The formation energy and isotopically pure lattice thermal conductivity at 300 K shown here for 6 crystals of space group Imm2 come from PET-MAD-S 1.6 calculations run in UPET 0.3.1.

| crystal | formation energy (eV/atom) | lattice thermal conductivity at 300 K, single isotopes (W/(m K)) |
|---|---|---|
| In5Sb2As3 | -0.308 | 9.82 |
| Al2Ga2InAs5 | -0.488 | 19.78 |
| In5As4P | -0.377 | 21.53 |
| Al5Sb2As3 | -0.446 | 31.36 |
| Al3AsP2 | -0.693 | 52.96 |
| Ga5Sb2As3 | -0.343 | 19.32 |

The highest formation energy in the table belongs to In5Sb2As3 (-0.308 eV/atom), the lowest to Al3AsP2 (-0.693 eV/atom). Crystals with a higher isotopically pure lattice thermal conductivity at 300 K mostly have a lower formation energy. Against the tendency, In5As4P has a higher isotopically pure lattice thermal conductivity at 300 K than Al2Ga2InAs5 (21.53 W/(m K) against 19.78 W/(m K)) and still a formation energy that is higher, -0.377 eV/atom against -0.488 eV/atom.